# A comparison of minimum direct gaps among crystals that contain silicon

The following table summarises calculated minimum direct gaps for 8 crystals that contain silicon, obtained with G0W0@PBE in VASP. Before these calculations, the structures were relaxed with a different method, r2SCAN. The mean atomic mass given in the table is not a calculated result but follows directly from the chemical formula.

| crystal | minimum direct gap (eV) | mean atomic mass (u) |
|---|---|---|
| TiSi3O8 (P2/m) | 3.3 | 21.68 |
| Si2GeSnO8 (C2) | 6.3 | 31.29 |
| SiGe (Pmma) | 1.1 | 50.36 |
| Si7Sn (I-42m) | 1.1 | 39.41 |
| Si2Ge (Imm2) | 1.6 | 42.93 |
| SiGeO4 (Pnc2) | 5.9 | 27.45 |
| Si3Ge (C2/m) | 1.3 | 39.22 |
| TiSi2GeO8 (P-1) | 3.8 | 25.39 |

In these crystals, a larger minimum direct gap generally goes along with a lower mean atomic mass. The trend does not hold for every pair. For Si2GeSnO8 the minimum direct gap is 6.3 eV, larger than the 3.3 eV of TiSi3O8, but the mean atomic mass of Si2GeSnO8 is 31.29 u, which is higher than the 21.68 u found for TiSi3O8. The 4 crystals that contain oxygen have a mean minimum direct gap of 4.8 eV, while the mean for the remaining crystals is 1.3 eV.